Films that contain silicon: ionisation energy and band gap

Included here are 14 films that contain silicon, each with its ionisation energy and band gap. The calculations were carried out in GPAW 26.7.0 at the PBE0@PBE level. All structures were relaxed with PBE in an earlier step, and were not relaxed again for these calculations.

| crystal | crystal structure | film | ionisation energy (eV) | band gap (eV) |
|---|---|---|---|---|
| SiCO4(010) | Cc | 3.9 Å | 9.998 | 8.709 |
| Si2N2O(010) | Cmc2_1 | 5.5 Å | 7.670 | 4.739 |
| Y2Si2O7(110) | C2/m | 16.3 Å | 8.035 | 6.662 |
| SiO2(100) | P4_2/mnm | 4.2 Å | 10.668 | 7.273 |
| SiC(110) | zinc blende | 4.7 Å, H-capped | 6.234 | 4.405 |
| MgSiO3(10-11) | R-3 | 8.0 Å | 7.264 | 5.581 |
| Si3Ge(11-20) | P3m1 | 15.6 Å, H-capped | 5.085 | 2.098 |
| SiGe(110) | zinc blende | 21.8 Å, H-capped | 5.144 | 2.029 |
| SnSiO4(110) | C222_1 | 15.8 Å | 10.043 | 5.037 |
| SiSnC2(11-20) | P3m1 | 6.7 Å | 5.852 | 2.137 |
| SiSe2(110) | I-42d | 6.0 Å | 7.189 | 3.503 |
| Si3N4(0001) | P6_3/m | 5.9 Å | 7.433 | 4.378 |
| MgSiN2(11-20) | P3m1 | 7.8 Å | 6.113 | 3.710 |
| SiGeO4(100) | Cmmm | 9.2 Å | 9.608 | 4.851 |

The values of band gap span from 2.029 eV (SiGe(110)) up to 8.709 eV (SiCO4(010)). There is a broad tendency for a larger band gap to go with a higher ionisation energy. The trend does not hold for Y2Si2O7(110) and SnSiO4(110). Although Y2Si2O7(110) has the larger band gap of the two (6.662 eV versus 5.037 eV), its ionisation energy of 8.035 eV is lower than that of SnSiO4(110) (10.043 eV). MgSiO3(10-11) and Si2N2O(010) also run against the trend. At 5.581 eV, the band gap of MgSiO3(10-11) is larger than that of Si2N2O(010), which is 4.739 eV. Even so, MgSiO3(10-11) has the lower ionisation energy: 7.264 eV, compared with 7.670 eV for Si2N2O(010). The 7 crystals that contain oxygen have a mean band gap of 6.122 eV. For the remaining entries the mean is 3.180 eV.